### Maximum shift of a host atom, maximum atomic spin moment and maximum gap near the Fermi level of hydrogen interstitials in crystals that contain sulfur

Listed below are 6 hydrogen interstitials in crystals that contain sulfur with their maximum shift of a host atom, maximum atomic spin moment and maximum gap near the Fermi level, as obtained from PBEsol calculations in GPAW 26.7.0.

| crystal | crystal structure | defect | max. shift of a host atom (Å) | max. spin moment of an atom (μB) | max. gap near the Fermi level (eV) |
|---|---|---|---|---|---|
| MnS | R-3m | H interstitial, cell of 29 atoms | 0.53 | 3.93 | 0.22 |
| TaCu3S4 | P-43m | H interstitial, cell of 33 atoms | 0.48 | 0.31 | 1.35 |
| Na3AuS2 | R-3c | H interstitial, cell of 25 atoms | 0.18 | 0.19 | 0.96 |
| ZnS | Imm2 | H interstitial, +0.75% biaxial strain in the (110) plane, cell of 33 atoms | 0.58 | 0.19 | 1.63 |
| Li2S | antifluorite | H interstitial, cell of 49 atoms | 0.03 | 0.18 | 1.54 |
| Al2PbS4 | Cccm | H interstitial, cell of 29 atoms | 0.34 | 0.11 | 1.73 |

The largest maximum gap near the Fermi level in the table is found for the H interstitial in Al2PbS4 (1.73 eV), the smallest for the H interstitial in MnS (0.22 eV). The maximum gap near the Fermi level and the maximum atomic spin moment largely run in opposite directions: the larger the maximum atomic spin moment, the smaller the maximum gap near the Fermi level in most cases. An exception to this tendency is the H interstitial in TaCu3S4: its maximum atomic spin moment is larger than that of the H interstitial in Na3AuS2 (0.31 μB against 0.19 μB), yet its maximum gap near the Fermi level is larger (1.35 eV against 0.96 eV).